## Transverse speed of sound, longitudinal speed of sound and mean nearest-neighbour distance of crystals that contain scandium

This page collects calculated transverse speed of sound, longitudinal speed of sound and mean nearest-neighbour distance for 7 crystals that contain scandium. The calculations used PBE in VASP. Some of these crystals exist only on paper. Calculations of this kind do not tell us which ones can be made.

| crystal | structure | transverse speed of sound (km/s) | longitudinal speed of sound (km/s) | mean nearest-neighbour distance (Å) |
|---|---|---|---|---|
| LiSc2Ga2 | P4/mbm | 2.942 | 5.17 | 2.7255 |
| YbScSi2 | Amm2 | 3.026 | 5.06 | 2.6547 |
| ScInCdSe4 | P222 | 1.561 | 3.01 | 2.6182 |
| ScInN2 | R3m | 3.023 | 6.15 | 2.1260 |
| ScAlIn2O6 | P-6m2 | 3.564 | 6.89 | 2.0229 |
| ScTaN2O | Cmmm | 2.637 | 6.08 | 1.9595 |
| ScAsO4 | I4_1/amd | 3.981 | 7.37 | 1.7940 |

A higher longitudinal speed of sound mostly goes with a smaller mean nearest-neighbour distance here. Compare LiSc2Ga2 (longitudinal speed of sound 5.17 km/s, mean nearest-neighbour distance 2.7255 Å) with ScInCdSe4 (longitudinal speed of sound 3.01 km/s, mean nearest-neighbour distance 2.6182 Å). Here the crystal with the higher longitudinal speed of sound has the larger mean nearest-neighbour distance. Of all entries, LiSc2Ga2 has the largest mean nearest-neighbour distance, 2.7255 Å. ScAsO4 has the smallest one, 1.7940 Å.